Below are the density and volume per atom of 11 crystals of space group P-3m1, all calculated with LDA using VASP.

```
crystal    density (g/cm³)  volume per atom (Å³)
Mo2C                  9.31                 12.12
ZnPb2N2               8.62                 19.57
Ge2Sb2Te5             6.69                 28.31
BaGa2H2               5.70                 16.25
Cs3Bi2Br9             5.19                 35.10
Ba2H3I                5.09                 21.99
Rb2PdC2               4.11                 24.38
MgAl2C2               3.07                 11.06
CaMg                  1.79                 29.90
LiMg                  1.29                 20.16
LiH                   0.88                  7.48
```

Knowing the density of a crystal in this set says little about its volume per atom. The density follows from two numbers: the mean atomic mass in u and the volume per atom in Å³. Their ratio, times 1.6605, is the density in g/cm³. In this set, Cs3Bi2Br9 has the largest volume per atom and LiH the smallest volume per atom, with values of 35.10 Å³ and 7.48 Å³. Although Cs3Bi2Br9 and Ba2H3I match closely in density (5.19 g/cm³ against 5.09 g/cm³), their volume per atom is clearly different (35.10 Å³ against 21.99 Å³). Crystals that contain hydrogen (3 of them) average 15.24 Å³ in volume per atom, while the others average 22.57 Å³.

Densities from LDA are usually slightly too high, because the volumes are slightly smaller than measured.